Calculated volume per atom, Young's modulus and density of elemental crystals

We calculated the volume per atom, Young's modulus and density of 9 elemental crystals. The method was vdW-DF-C09, and the program was SIESTA 5.4.2.

```
crystal    volume per atom (Å³)  Young's modulus (GPa)  density (g/cm³)
Ir (fcc)                 14.184                 565.03            22.50
Rh (fcc)                 13.602                 426.16            12.56
Ag (fcc)                 16.796                  90.77            10.66
Mo (bcc)                 15.461                 340.20            10.30
Co (fcc)                 10.442                 304.03             9.37
Fe (bcc)                 10.931                 236.24             8.48
Si (R-3)                 18.289                 150.87             2.55
Si (Ia-3)                18.557                 144.45             2.51
Si (Cmcm)                22.132                 110.70             2.11
```

The Young's modulus is highest for Ir (565.03 GPa) and lowest for Ag (90.77 GPa). The density and the Young's modulus tend to rise together. A higher density usually comes with a higher Young's modulus.

Compare Ag and Fe: density 10.66 g/cm³ and 8.48 g/cm³, Young's modulus 90.77 GPa and 236.24 GPa. Here the crystal with the higher density has the lower Young's modulus, against the trend. Group the crystals that contain silicon. There are 3 of them, with a mean Young's modulus of 135.34 GPa. The others average 327.07 GPa.